# Maximum atomic spin moment and density of states near the Fermi level of point defects in crystals that contain cobalt

This entry collects calculated values of the maximum atomic spin moment and density of states near the Fermi level for 9 point defects in crystals that contain cobalt. All calculations were carried out in VASP at the PBEsol level.

| crystal | crystal structure | defect | max. spin moment of an atom (μB) | DOS within 0.4 eV of the Fermi level (states/eV per atom) |
|---|---|---|---|---|
| Al4CoNi3 | P4/mmm | 16.7% Pt, +1.5% biaxial strain in the (001) plane | 0.1 | 0.55 |
| ZrCoH3 | Cmcm | 12.5% Ni | 0.2 | 0.44 |
| CoSi | CsCl type | 3.12% In | 0.5 | 0.73 |
| CoNiCu | P3m1 | 25% Li | 1.5 | 1.06 |
| Co | hcp | Au-doped, cell of 36 atoms | 1.6 | 0.96 |
| Co3Ag3Sb2 | P4mm | Ag vacancy (next to 6 Ag, 2 Co and 4 Sb), cell of 31 atoms | 1.7 | 0.92 |
| Ti2Al3Co3 | R3m | 8.33% Cd | 1.8 | 0.98 |
| Fe3CoB4 | Amm2 | B vacancy (site 1 of 3), cell of 23 atoms | 1.9 | 0.73 |
| YCo5 | P6/mmm | 10% Fe | 2.5 | 1.33 |

Among the crystals listed, YCo5 with 10% Fe has the highest density of states near the Fermi level, at 1.33 states/eV per atom, and ZrCoH3 with 12.5% Ni the lowest, at 0.44 states/eV per atom. The density of states near the Fermi level and the maximum atomic spin moment tend to increase together: where the density of states near the Fermi level is higher, the maximum atomic spin moment is mostly larger too. One departure from this pattern concerns CoNiCu with 25% Li and the B vacancy in Fe3CoB4. The density of states near the Fermi level of CoNiCu with 25% Li is higher (1.06 states/eV per atom against 0.73 states/eV per atom), while its maximum atomic spin moment is smaller (1.5 μB against 1.9 μB).